### Computed maximum shift of a host atom and outward shift of the neighbours across indium vacancies in crystals that contain phosphorus

The table below lists the maximum shift of a host atom and outward shift of the neighbours of 8 indium vacancies in crystals that contain phosphorus, all calculated with r2SCAN in VASP 6.6.1.

```
crystal     crystal structure                                               defect  max. shift of a host atom (Å)  mean outward shift of neighbours (Å)
GaInP2                   P3m1                         In vacancy, cell of 35 atoms                            0.3                                 -0.26
InBSbP                    R3m                         In vacancy, cell of 27 atoms                            0.3                                 -0.30
AlIn2As2P                Imm2                         In vacancy, cell of 29 atoms                            0.4                                 -0.20
In2SbP                   P3m1  In vacancy (next to 1 P and 3 Sb), cell of 35 atoms                            0.5                                 -0.46
Al3In3P2N4               P3m1           In vacancy (site 2 of 3), cell of 35 atoms                            0.6                                 -0.38
In5SbAs3P                  Cm           In vacancy (site 4 of 5), cell of 29 atoms                            0.9                                 -0.41
In5Sb2P3                   Cm           In vacancy (site 4 of 5), cell of 29 atoms                            1.2                                 -0.43
In4SbP3                 P-43m                         In vacancy, cell of 31 atoms                            2.3                                 -0.64
```

Crystals with a larger maximum shift of a host atom tend to have a smaller outward shift of the neighbours, though the trend is not strict. This does not hold for the In vacancy in In5SbAs3P and the In vacancy in In2SbP: the maximum shift of a host atom of the In vacancy in In5SbAs3P is larger (0.9 Å compared with 0.5 Å), but its outward shift of the neighbours is larger, -0.41 Å against -0.46 Å. For the 5 crystals that contain antimony, the mean outward shift of the neighbours is -0.45 Å. The rest of the table averages -0.28 Å. The In vacancy in AlIn2As2P has the largest outward shift of the neighbours in the table at -0.20 Å, while the In vacancy in In4SbP3 has the smallest at -0.64 Å.